Here we turn to 8 crystals that contain zinc. Their minimum direct gaps, as calculated with HSE06@PBE in GPAW, are listed in the table that follows. Before these calculations were made, the crystal structures had been relaxed with a different method, PBEsol. Only the mean atomic mass stands apart from the calculated values, because it is determined by the formula.

| crystal | structure | mean atomic mass (u) | minimum direct gap (eV) |
|---|---|---|---|
| MgZn5O6 | P31m | 37 | 2.99 |
| Zn3HgTe4 | Cm | 113 | 1.49 |
| LuZnAgP2 | P3m1 | 82 | 1.57 |
| Na2ZnPbO4 | C222_1 | 48 | 2.33 |
| Zn2PI | R3m | 72 | 1.81 |
| ZnCd2HgS4 | P3m1 | 77 | 1.63 |
| Mg5ZnO6 | Cmmm | 24 | 5.61 |
| Mg2ZnCdTe4 | Pm | 92 | 2.10 |

The table suggests that the mean atomic mass generally runs against the minimum direct gap: crystals whose minimum direct gap is larger mostly have a mean atomic mass that is lower. The tendency does not hold for Mg2ZnCdTe4 and ZnCd2HgS4. With a larger minimum direct gap (2.10 eV against 1.63 eV), Mg2ZnCdTe4 still has a higher mean atomic mass (92 u against 77 u). The 3 crystals that contain oxygen have a mean minimum direct gap of 3.64 eV, while the remaining ones average 1.72 eV.